The Fermi velocity, volume per atom and density of states near the Fermi level of crystals that contain lithium

The table below gives the Fermi velocity, volume per atom and density of states near the Fermi level of 10 crystals that contain lithium, calculated with PBE in VASP.

| crystal | structure | mean Fermi velocity (×10⁵ m/s) | volume per atom (Å³) | DOS within 0.2 eV of the Fermi level (states/eV per atom) |
|---|---|---|---|---|
| LiHF2 | P4/mmm | 1.7 | 12.14 | 0.7 |
| LiMoN2 | R3m | 3.0 | 9.74 | 0.6 |
| LiNiRhBi | F-43m | 3.5 | 15.54 | 0.9 |
| LiNi2Sn | Heusler | 5.3 | 13.56 | 0.6 |
| LiCu3 | I4/mmm | 8.9 | 12.11 | 0.3 |
| LiMg2Ag | Heusler | 10.4 | 18.62 | 0.3 |
| LiAu3 | I4/mmm | 10.6 | 16.84 | 0.2 |
| LiAg2 | P-3m1 | 10.9 | 16.94 | 0.3 |
| LiHg | CsCl type | 11.6 | 18.54 | 0.3 |
| LiIn | CsCl type | 12.2 | 19.59 | 0.3 |

Of all the crystals listed, LiIn has the largest volume per atom (19.59 Å³) and LiMoN2 the smallest (9.74 Å³). A higher Fermi velocity usually goes with a larger volume per atom in this table. This is a tendency, and it has exceptions. LiCu3 and LiNiRhBi run against this: LiCu3 has the higher Fermi velocity (8.9 ×10⁵ m/s against 3.5 ×10⁵ m/s), yet its volume per atom is smaller (12.11 Å³ against 15.54 Å³). Another pair that goes against the trend is LiAg2 and LiMg2Ag. The Fermi velocity of LiAg2 is higher, 10.9 ×10⁵ m/s versus 10.4 ×10⁵ m/s, but its volume per atom of 16.94 Å³ is smaller than the 18.62 Å³ of LiMg2Ag.